## Table of densities for crystals of space group R3m

Calculated values of densities for 8 crystals of space group R3m follow. Method: LDA. Program: CP2K 2026.2. Mean atomic mass is derived from composition and is not a calculated result.

| crystal | density (g/cm³) | mean atomic mass (u) |
|---|---|---|
| Al2SbP | 3.580 | 51.67 |
| Al3In2P4N | 3.764 | 44.85 |
| MgAlGa3CdS8 | 3.900 | 44.95 |
| SiSnAsP | 4.891 | 63.17 |
| AlGaIn2As4 | 5.221 | 78.25 |
| MgAlGa3CdSe8 | 5.310 | 71.76 |
| Zn2GaCuSe4 | 5.526 | 72.49 |
| YAsTeSe | 5.951 | 92.60 |

The density ranges from 3.580 g/cm³ for Al2SbP to 5.951 g/cm³ for YAsTeSe. Where the mean atomic mass is higher, the density is mostly higher as well. Against this, Al2SbP has a higher mean atomic mass than Al3In2P4N (51.67 u against 44.85 u) but a lower density (3.580 g/cm³ against 3.764 g/cm³). Al2SbP has heavier atoms than Al3In2P4N but is still less dense, since its volume per atom of 24.0 Å³ exceeds the 19.8 Å³ of Al3In2P4N. Mean density: 5.596 g/cm³ for the 3 crystals that contain selenium, 4.271 g/cm³ for the rest.

Volumes from LDA are usually slightly smaller than measured ones, which makes the densities slightly too high.